Crystals of four elements: shear modulus and formation energy

The table lists the shear modulus and formation energy of 13 crystals of four elements, calculated with PET-MAD-S 1.6 in UPET.

| crystal | structure | shear modulus (GPa) | formation energy (eV/atom) |
|---|---|---|---|
| KSr2AsBr2 | P-6m2 | 14.44 | −1.8743 |
| Bi4SeS3I4 | Pm | 7.40 | −0.5830 |
| TiTa5Al2C4 | P3m1 | 110.68 | −0.7204 |
| Sc3AlGa4P8 | Fmm2 | 23.09 | −0.7423 |
| NaCaLaI6 | P312 | 9.02 | −1.8649 |
| Li2AlCuN2 | Pmn2_1 | 76.22 | −0.5822 |
| Li4Cu3Au3Ge2 | Cm | 30.62 | −0.2338 |
| K2ZnSiSe4 | I-4 | 11.77 | −1.0489 |
| Ti2NbMoN4 | P2/m | 134.61 | −1.3659 |
| Li4La4Si5Ge | Cm | 40.52 | −0.6994 |
| Zr4HfV2N7 | Cm | 123.98 | −1.6928 |
| Sc2PBr2Cl | Pmmm | 39.40 | −1.6804 |
| Y6ScGaN8 | P2/m | 98.54 | −1.7409 |

The formation energy ranges from −1.8743 eV/atom for KSr2AsBr2 to −0.2338 eV/atom for Li4Cu3Au3Ge2. In this table, the shear modulus does not follow the formation energy in any clear way. Similar formation energy does not imply similar shear modulus: Zr4HfV2N7 and Sc2PBr2Cl have −1.6928 eV/atom and −1.6804 eV/atom but 123.98 GPa and 39.40 GPa. Mean formation energy: −0.5051 eV/atom for the 3 crystals that contain lithium, −1.3314 eV/atom for the rest.